The table lists the density of states near the Fermi level and formation energy of 10 crystals that contain aluminium, calculated with LDA in ABINIT.

```json
[
  {"crystal": "TaAl", "structure": "Cmmm", "DOS within 0.2 eV of the Fermi level (states/eV per atom)": 0.35, "formation energy (eV/atom)": -0.228},
  {"crystal": "Al4Cu", "structure": "I4/mmm", "DOS within 0.2 eV of the Fermi level (states/eV per atom)": 0.35, "formation energy (eV/atom)": -0.081},
  {"crystal": "ZrAlPd2", "structure": "Heusler", "DOS within 0.2 eV of the Fermi level (states/eV per atom)": 0.67, "formation energy (eV/atom)": -0.831},
  {"crystal": "Sc4Al2CuAg", "structure": "P4/mmm", "DOS within 0.2 eV of the Fermi level (states/eV per atom)": 0.85, "formation energy (eV/atom)": -0.364},
  {"crystal": "BeAl", "structure": "CsCl type", "DOS within 0.2 eV of the Fermi level (states/eV per atom)": 0.33, "formation energy (eV/atom)": 0.310},
  {"crystal": "Al2NiRh", "structure": "Heusler", "DOS within 0.2 eV of the Fermi level (states/eV per atom)": 0.57, "formation energy (eV/atom)": -0.860},
  {"crystal": "Al2NiCu", "structure": "R3m", "DOS within 0.2 eV of the Fermi level (states/eV per atom)": 0.43, "formation energy (eV/atom)": -0.114},
  {"crystal": "Al4Ag", "structure": "I4/mmm", "DOS within 0.2 eV of the Fermi level (states/eV per atom)": 0.33, "formation energy (eV/atom)": -0.039},
  {"crystal": "NbAl", "structure": "Cmmm", "DOS within 0.2 eV of the Fermi level (states/eV per atom)": 0.46, "formation energy (eV/atom)": -0.298},
  {"crystal": "Al2CuAg", "structure": "R3m", "DOS within 0.2 eV of the Fermi level (states/eV per atom)": 0.27, "formation energy (eV/atom)": -0.042}
]
```

- As a rule, where the formation energy is higher, the density of states near the Fermi level is lower.
- Compare Sc4Al2CuAg with Al2NiRh: formation energy -0.364 eV/atom against -0.860 eV/atom, density of states near the Fermi level 0.85 states/eV per atom against 0.57 states/eV per atom. The formation energy of Sc4Al2CuAg is higher, and still its density of states near the Fermi level is higher.
- At 0.85 states/eV per atom, the density of states near the Fermi level of Sc4Al2CuAg is the highest in the table. At 0.27 states/eV per atom, that of Al2CuAg is the lowest.